Results for crystals that contain sulfur: density of states near the Fermi level and Fermi velocity

Using FLEUR at the LDA level, I obtained the density of states near the Fermi level and Fermi velocity of 12 crystals that contain sulfur, as listed below. All structures were first relaxed with rev-vdW-DF2, and I used them as they were. The mean atomic mass is not a result of my calculations. It follows directly from the formula.

| crystal | DOS within 0.2 eV of the Fermi level (states/eV per atom) | mean atomic mass (u) | mean Fermi velocity (×10⁵ m/s) |
|---|---|---|---|
| Co2SeS (P4mm) | 1.2 | 57.22 | 2.194 |
| CrS2 (CdI2 type) | 0.8 | 38.71 | 2.331 |
| NbS2 (R3m) | 0.9 | 52.34 | 2.337 |
| MnNiS2 (R3m) | 0.8 | 44.44 | 2.490 |
| TaSeS (R3m) | 0.8 | 97.33 | 2.650 |
| Fe2SeS (P4mm) | 0.6 | 55.68 | 2.742 |
| FeS (P4/nmm) | 0.5 | 43.95 | 3.097 |
| Ni2SeS (P4mm) | 1.2 | 57.10 | 3.152 |
| ReSeS (R3m) | 0.7 | 99.08 | 3.302 |
| Cu2SeS (P4mm) | 0.7 | 59.53 | 4.042 |
| HgBiS2 (P3m1) | 0.4 | 118.42 | 4.356 |
| PdS2 (CdI2 type) | 0.3 | 56.85 | 4.466 |

I average the density of states near the Fermi level separately: 0.9 states/eV per atom for the 6 crystals that contain selenium, and 0.6 states/eV per atom for the rest. In most cases, the crystal with the higher density of states near the Fermi level has the lower Fermi velocity. One counterexample is Ni2SeS compared with CrS2. Its density of states near the Fermi level is higher (1.2 states/eV per atom versus 0.8 states/eV per atom), while its Fermi velocity is higher (3.152 ×10⁵ m/s versus 2.331 ×10⁵ m/s).